# Crystals of two elements: band gap, bulk modulus and shear modulus

This table holds band gap, bulk modulus and shear modulus for 6 crystals of two elements, each obtained from rev-vdW-DF2 calculations run in Quantum ESPRESSO.

| crystal | structure | band gap (eV) | bulk modulus (GPa) | shear modulus (GPa) |
|---|---|---|---|---|
| AuCl | P4_2/ncm | 1.73 | 18 | 6.49 |
| TlCl | Cmcm | 2.30 | 20 | 6.57 |
| BSb | P-6m2 | 0.15 | 47 | 29.50 |
| SnS | NiAs type | 0.00 | 50 | 21.50 |
| PbS | NiAs type | 0.00 | 55 | 26.14 |
| WS2 | Pa-3 | 0.00 | 153 | 59.90 |

The band gap and the bulk modulus tend to move in opposite directions across the table. Counterexample: TlCl, band gap 2.30 eV, bulk modulus 20 GPa, against AuCl, band gap 1.73 eV, bulk modulus 18 GPa. The band gap is larger for TlCl, the bulk modulus higher. Averaged over the 3 crystals that contain sulfur, the band gap is 0.00 eV. The remaining entries average 1.39 eV.